**Band gaps for crystals of space group R3m**

The following 13 crystals of space group R3m are listed with their band gaps, as calculated in VASP with HSE06+D3(BJ). The calculations use structures relaxed earlier with r2SCAN+D3(BJ). Mean atomic mass: from the formula, not from the calculations.

```
crystal	band gap (eV)	mean atomic mass (u)
SiP	0.84	29.5
TiS2	0.63	37.3
GaS	2.35	50.9
Zn2In2S5	0.92	57.9
GaSe	1.86	74.3
TaS2	0.00	81.7
ZrSe2	0.59	83.1
InBi3S6	1.46	93.4
InSe	1.15	96.9
TaSe2	0.00	113.0
WSe2	1.53	113.9
WTeS	1.07	114.5
Bi2Te3	0.72	160.2
```

Sorting by band gap gives no clear pattern in mean atomic mass.